**Crystals of space group Pm-3m: Drude plasma energy and minimum optical phonon frequency**

Values for Drude plasma energy and minimum optical phonon frequency of 9 crystals of space group Pm-3m come from r2SCAN calculations run in the unnamed code.

| crystal | Drude plasma energy (eV) | min. optical phonon at Γ (cm⁻¹) |
|---|---|---|
| Ti3AlC | 3.15 | 222.0 |
| YSc3N | 4.20 | 161.1 |
| Sc3InN | 2.95 | 153.4 |
| Sc3InB | 2.80 | 119.4 |
| Y3MgN | 1.75 | 117.5 |
| Sc3AgN | 2.26 | 116.0 |
| Y3ZnN | 1.73 | 96.1 |
| Y3CuN | 2.88 | 60.4 |
| Ti3AlGe | 2.45 | -119.7 |

Ti3AlC tops the table in minimum optical phonon frequency with 222.0 cm⁻¹, while Ti3AlGe sits at the bottom with -119.7 cm⁻¹. Crystals with a higher Drude plasma energy mostly have a higher minimum optical phonon frequency too. An exception: Y3CuN has a higher Drude plasma energy than Y3MgN (2.88 eV, 1.75 eV), and still its minimum optical phonon frequency is lower (60.4 cm⁻¹, 117.5 cm⁻¹). Any negative phonon frequency in the table is really an imaginary frequency, so this form of the structure is not stable.